Films that contain fluorine: calculated band gap, ionisation energy and electron affinity

For 12 films that contain fluorine, the table reports band gap, ionisation energy and electron affinity as obtained from calculations with PBE0@PBE. These calculations were carried out in GPAW 26.7.0. The atomic positions and cell shapes had been optimised with PBE in advance.

```
crystal,crystal structure,film,band gap (eV),ionisation energy (eV),electron affinity (eV)
Ca2HF3(010),–,"8 Å, H at the surface",5.465,6.6,1.1
YTeF(100),P4/nmm,10.1 Å,2.447,5.1,2.7
MgZnF4(100),Cmmm,13.4 Å,7.414,11.3,3.8
NaHClF(11-20),R3m,10.2 Å,6.917,8.4,1.5
SrCa2Cl2F4(110),–,"10 Å, Cl at the surface",7.577,10.0,2.4
Sr2ClF3(11-20),R3m,6.3 Å,6.900,7.7,0.8
MgF2(001),rutile,9.3 Å,9.011,10.3,1.3
YF3(010),Pnma,3.5 Å,9.840,11.4,1.5
CaCdF4(101),P4/mmm,12.7 Å,7.026,10.1,3.1
HfAlN2F(11-20),P-6m2,8.3 Å,2.342,5.1,2.7
Ca2ClF3(010),–,"8 Å, Cl at the surface",5.861,8.2,2.4
CaF2(010),–,"8 Å, F at the surface",8.719,10.2,1.5
```

The band gap ranges from 2.342 eV for HfAlN2F(11-20) to 9.840 eV for YF3(010). Where the ionisation energy is higher, the band gap is usually larger as well. MgZnF4(100) runs against this tendency when compared with CaF2(010). Its ionisation energy is higher, with 11.3 eV as opposed to 10.2 eV. Its band gap, however, is smaller, with 7.414 eV as opposed to 8.719 eV.